## Crystals that contain oxygen: minimum direct gap and effective electron mass

The table below lists the minimum direct gap and effective electron mass of 11 crystals that contain oxygen, calculated with r2SCAN+rVV10 in the unnamed plane-wave code.

```
crystal	minimum direct gap (eV)	electron mass (mₑ)
Sr2HfPbO6 (Fm-3m)	3.34	0.342
Zr3SnPb2O9 (P-3m1)	2.58	0.307
SrNb6O16 (Amm2)	2.88	0.608
LiWBiO6 (Imma)	2.02	0.763
Li2NbBiO6 (R3)	2.15	0.683
SrHfAl2O6 (R32)	4.38	0.745
LaGaB2O6 (R3)	4.51	0.652
Y2ScAlO6 (P-6m2)	3.62	0.877
Ba2Ti3PbO9 (P-3m1)	2.47	0.654
Sr3Nb2CdO9 (P-3m1)	3.58	0.939
La2ZrPbO6 (R-3)	2.80	1.666
```

Within this table there is no discernible connection between the minimum direct gap and the effective electron mass. The effective electron mass ranges from 0.307 mₑ for Zr3SnPb2O9 to 1.666 mₑ for La2ZrPbO6.